Here are the calculated density, shear modulus and mean nearest-neighbour distance of 12 crystals that contain nitrogen. Method: MACE-MPA-0, run in MACE 0.3.16.

```
crystal     structure  density (g/cm³)  shear modulus (GPa)  mean nearest-neighbour distance (Å)
Ga8As2PN5        Imm2             5.42                   31                                2.077
MnSnN2           C2/m             6.97                   40                                2.277
AlIn2B3N6          Cm             4.62                   45                                1.626
Ge4SN4O            Cm             4.42                   45                                1.864
Al2In4PN5        P3m1             5.41                   47                                2.079
CaMgZnN2         P2/c             4.05                   69                                2.182
Sc4AlIn3N8         Pm             5.89                  110                                2.227
Zr3VN4           Cmmm             6.90                  112                                2.233
ScAlGaN3         P3m1             5.11                  113                                2.125
Ti4V4CN7         Amm2             5.78                  141                                2.056
ZrTaCN           P3m1            10.55                  152                                2.244
Ti4CN3          P-3m1             5.14                  159                                2.121
```

Crystals with a higher density mostly have a larger mean nearest-neighbour distance as well. Compare Ti4V4CN7 and CaMgZnN2. Ti4V4CN7 has a higher density (5.78 g/cm³, against 4.05 g/cm³ for CaMgZnN2), but a smaller mean nearest-neighbour distance (2.056 Å, against 2.182 Å).